### Calculated defect formation energy, outward shift of the neighbours and gap between filled and empty levels of point defects in crystals that contain zinc

CP2K 2026.2 calculations at the PBE+D3(BJ) level gave the defect formation energy, outward shift of the neighbours and gap between filled and empty levels of 6 point defects in crystals that contain zinc shown in the table.

| crystal | crystal structure | defect | defect formation energy (eV) | mean outward shift of neighbours (Å) | gap between filled and empty levels (eV) |
|---|---|---|---|---|---|
| ZnCd3S4 | Cm | Cd-on-Zn antisite, cell of 32 atoms | 0.26 | 0.2 | 1.202 |
| ZnCdSe2 | R3m | Cd-on-Zn antisite, +2% biaxial strain in the (0001) plane, cell of 28 atoms | 0.00 | 0.2 | 0.688 |
| MgZn2O3 | P-3m1 | Zn vacancy, +3% biaxial strain in the (0001) plane, cell of 23 atoms | 4.83 | 0.1 | 0.000 |
| Mg2ZnCdO4 | P4/mmm | Cd-on-Mg antisite, cell of 32 atoms | 3.15 | 0.1 | 0.084 |
| ZnCd2HgTe4 | I-4 | Hg-on-Cd antisite (site 1 of 2), cell of 40 atoms | 0.56 | 0.0 | 0.284 |
| Zn3Se2S | P6_3mc | Zn vacancy (next to 4 Se), cell of 35 atoms | 3.16 | -0.2 | 0.000 |

Crystals with a higher defect formation energy mostly have a smaller gap between filled and empty levels. The trend is broken by the Cd-on-Zn antisite in ZnCd3S4 and the Cd-on-Zn antisite in ZnCdSe2. With 0.26 eV, the Cd-on-Zn antisite in ZnCd3S4 has a higher defect formation energy than the Cd-on-Zn antisite in ZnCdSe2 with 0.00 eV, but the gap between filled and empty levels of the Cd-on-Zn antisite in ZnCd3S4 (1.202 eV) is larger than that of the Cd-on-Zn antisite in ZnCdSe2 (0.688 eV). The energies listed are for neutral defects, where atoms are exchanged with the pure elements.